The values in this table are calculated effective electron mass, band gap and mean nearest-neighbour distance for 9 crystals that contain yttrium, obtained with PBEsol as implemented in VASP.

```
crystal    structure  electron mass (mₑ)  band gap (eV)  mean nearest-neighbour distance (Å)
K2YTe2F         Cmmm               0.332           0.92                                 2.81
YInSeO           R3m               0.548           1.06                                 2.52
YSc2In2N5       Cmcm               0.253           0.48                                 2.27
YSc2AlN4       I-4m2               0.199           0.30                                 2.18
YTaGe2O6      P4/mmm               0.241           0.57                                 2.15
YAl2GaN4        C2/m               0.438           1.78                                 2.05
Y3GeN3O2        Fmm2               0.663           2.27                                 2.05
LuYAl2O6      P2_1/c               0.379           2.82                                 1.85
YbYH2O4           Pm               0.444           4.02                                 1.60
```

The mean nearest-neighbour distance is largest for K2YTe2F (2.81 Å) and smallest for YbYH2O4 (1.60 Å). Crystals with a larger mean nearest-neighbour distance mostly have a smaller band gap. K2YTe2F and YSc2AlN4 go against this tendency. The mean nearest-neighbour distance of K2YTe2F is larger (2.81 Å against 2.18 Å), yet its band gap is larger: 0.92 eV against 0.30 eV.